**Table of Young's modulus and elastic constant C12 for crystals of two elements**

The table lists the Young's modulus and elastic constant C12 of 6 crystals of two elements, calculated with PET-OMAD-S in UPET.

```
crystal	Young's modulus (GPa)	C12 (GPa)
LaPt2 (cubic Laves)	149	115.8
MoP (I4_1md)	237	197.9
TaRh3 (Cu3Au type)	382	193.8
IrSb3 (Im-3)	144	49.1
Ge3As4 (Fd-3m)	37	62.2
ZrTe (WC type)	159	52.2
```

The values of Young's modulus span from 382 GPa for TaRh3 down to 37 GPa for Ge3As4. Crystals with a higher elastic constant C12 tend to have a higher Young's modulus. LaPt2 has a higher elastic constant C12 than ZrTe, 115.8 GPa against 52.2 GPa. Its Young's modulus is nevertheless lower, 149 GPa against 159 GPa.